Overview of electronic permittivity and density for crystals of space group P2_1/m

This page gives calculated electronic permittivity and density for 17 crystals of space group P2_1/m. The calculations were done in VASP at the PBE level.

| crystal | electronic relative permittivity | density (g/cm³) |
|---|---|---|
| LaSbO3 | 5.5 | 6.208 |
| ZrHfO4 | 5.3 | 8.112 |
| HfSnO4 | 4.9 | 8.345 |
| MgSnO2 | 4.8 | 4.276 |
| LaYO3 | 4.6 | 6.040 |
| MgGeO2 | 4.6 | 3.799 |
| PbSO3 | 4.3 | 6.183 |
| HfGeO4 | 4.3 | 7.430 |
| LaScO3 | 4.1 | 4.741 |
| Cs2Na2TeS | 4.1 | 3.606 |
| HfSiO4 | 3.9 | 6.829 |
| BaTeCNCl | 3.8 | 3.809 |
| LaBO3 | 3.7 | 5.009 |
| Mg3ZnO4 | 3.6 | 4.313 |
| KH2N | 2.6 | 1.639 |
| Li4H3IO3 | 2.6 | 2.255 |
| Li4H3BrO3 | 2.4 | 1.936 |

LaSbO3 comes out with the highest electronic permittivity, at 5.5, while Li4H3BrO3 has the lowest electronic permittivity, at 2.4. On the whole, the electronic permittivity and the density go up together: a higher electronic permittivity tends to come with a higher density. MgSnO2 and HfSiO4 do not follow this. The electronic permittivity of MgSnO2 is higher (4.8 versus 3.9), but its density of 4.276 g/cm³ is lower than the 6.829 g/cm³ of HfSiO4. Averaged over the 3 crystals that contain hydrogen, the electronic permittivity is 2.5. For the rest it is 4.4. In the series HfSiO4 3.9, HfGeO4 4.3, HfSnO4 4.9, only one element changes, moving down a group, and the electronic permittivity goes up every time.

Because PBE usually gives slightly larger volumes than measured, the densities here are likely slightly too low.